The table lists 10 crystals that contain selenium with their density of states near the Fermi level and formation energy. All values were calculated with PBEsol in Quantum ESPRESSO.

```
crystal     structure  DOS within 0.2 eV of the Fermi level (states/eV per atom)  formation energy (eV/atom)
BaBiSe2Br        I4mm                                                      0.259                     −1.0531
CsLaZr2Se6      P-6m2                                                      0.290                     −1.3360
CsLaTi2Se6      P-6m2                                                      0.365                     −1.2681
Pd4Se         P-42_1c                                                      0.455                     −0.1695
VSeO             Cmmm                                                      0.470                     −1.4402
KMnSe2            R3m                                                      0.494                     −0.6874
Nb5Se4           I4/m                                                      0.541                     −0.7697
Au3Se2        P-42_1m                                                      0.713                      0.1545
Cu5SeS4           R3m                                                      0.771                     −0.1928
Cu3Se2        P-42_1m                                                      0.812                     −0.1284
```

Of all crystals here, Cu3Se2 has the highest density of states near the Fermi level. Its value is 0.812 states/eV per atom. The lowest density of states near the Fermi level belongs to BaBiSe2Br, with 0.259 states/eV per atom. In most cases, a crystal with a higher density of states near the Fermi level also has a higher formation energy. This is a tendency, not a law. Among the departures from this tendency is VSeO. Its density of states near the Fermi level of 0.470 states/eV per atom exceeds the 0.259 states/eV per atom of BaBiSe2Br, whereas its formation energy (−1.4402 eV/atom) is lower than the −1.0531 eV/atom found for BaBiSe2Br.